The table lists the density of states near the Fermi level, surface energy and work function of 7 films with (100) faces, calculated with PBEsol in GPAW.

```
crystal,crystal structure,film,DOS within 0.2 eV of the Fermi level (states/eV per atom),surface energy (J/m²),work function (eV)
CoNiB2(100),Pmn2_1,5.9 Å,0.6,3.16,5.3
AlCuAg(100),C2/m,6.6 Å,0.3,1.24,4.6
WMoO4(100),Cmmm,7.0 Å,0.5,1.55,5.6
Hf3C2N(100),C2/m,6.8 Å,0.2,1.78,3.1
NiPdSi2(100),Pmn2_1,8.5 Å,0.4,1.82,4.8
TaNbSe8(100),P422,17.6 Å,0.3,0.14,5.3
NbVS4(100),Cmmm,8.2 Å,0.9,0.45,5.3
```

We find no clear link between the surface energy and the work function in this set. Of all crystals listed, CoNiB2(100) has the highest surface energy (3.16 J/m²), while TaNbSe8(100) has the lowest surface energy (0.14 J/m²).